The following table gives mean nearest-neighbour distance and surface energy for 11 films with (001) faces. The values were obtained with SevenNet-l3i5, as implemented in SevenNet.

| crystal | crystal structure | film | mean nearest-neighbour distance (Å) | surface energy (J/m²) |
|---|---|---|---|---|
| NbC(001) | rock salt | 8.9 Å | 2.17 | 1.55 |
| MoSi2(001) | I4/mmm | 7.8 Å | 2.63 | 1.66 |
| Al12Mo(001) | Im-3 | 7.5 Å | 2.70 | 0.98 |
| GaMo4Se8(001) | F-43m | 15.2 Å | 2.47 | 0.24 |
| Ti2N(001) | I4_1/amd | 8.8 Å | 2.05 | 1.61 |
| ZrN(001) | rock salt | 9.1 Å | 2.22 | 1.17 |
| Ni2Cu2Ru(001) | C2/m | 12.2 Å | 2.47 | 1.78 |
| CoIrSiGe(001) | P2_1 | 4.8 Å | 2.32 | 1.44 |
| YIn2N3(001) | Immm | 5.0 Å | 2.35 | 1.81 |
| WSi2(001) | I4/mmm | 7.9 Å | 2.66 | 1.88 |
| LiInSi2O6(001) | C2/c | 5.1 Å | 1.70 | 1.17 |

A plot of the mean nearest-neighbour distance against the surface energy would show no clear trend for this set. Al12Mo(001) shows the largest mean nearest-neighbour distance in the table, 2.70 Å, while LiInSi2O6(001) shows the smallest, 1.70 Å.